Here you find 10 crystals of two elements with their volume per atom, band gap and density, all calculated with LDA using the unnamed plane-wave code.

```json
[
  {"crystal": "CO2 (P4_32_12)", "volume per atom (Å³)": 7.3, "band gap (eV)": 6.56, "density (g/cm³)": 3.35},
  {"crystal": "AlN (P6_3/mmc)", "volume per atom (Å³)": 9.5, "band gap (eV)": 3.62, "density (g/cm³)": 3.57},
  {"crystal": "SnO2 (Pnma)", "volume per atom (Å³)": 10.6, "band gap (eV)": 0.66, "density (g/cm³)": 7.88},
  {"crystal": "SnO2 (Pbcn)", "volume per atom (Å³)": 11.6, "band gap (eV)": 1.50, "density (g/cm³)": 7.18},
  {"crystal": "SiO2 (P6_422)", "volume per atom (Å³)": 13.5, "band gap (eV)": 5.50, "density (g/cm³)": 2.46},
  {"crystal": "PtS2 (CdI2 type)", "volume per atom (Å³)": 16.5, "band gap (eV)": 0.00, "density (g/cm³)": 8.67},
  {"crystal": "SiO2 (Im-3m)", "volume per atom (Å³)": 19.7, "band gap (eV)": 5.51, "density (g/cm³)": 1.69},
  {"crystal": "Au2Bi (cubic Laves)", "volume per atom (Å³)": 20.4, "band gap (eV)": 0.00, "density (g/cm³)": 16.38},
  {"crystal": "In3Se (Cu3Au type)", "volume per atom (Å³)": 24.5, "band gap (eV)": 0.00, "density (g/cm³)": 7.17},
  {"crystal": "PbI2 (CdI2 type)", "volume per atom (Å³)": 39.1, "band gap (eV)": 1.91, "density (g/cm³)": 6.52}
]
```

On the whole, density falls as band gap rises in this table, though not in every case. Among the exceptions I count SnO2 (Pnma) and In3Se. Here the crystal with the larger band gap, SnO2 (Pnma) (0.66 eV against 0.00 eV), has the higher density (7.88 g/cm³ against 7.17 g/cm³). A mean band gap of 3.95 eV holds for the 5 crystals that contain oxygen, and one of 1.11 eV for all others.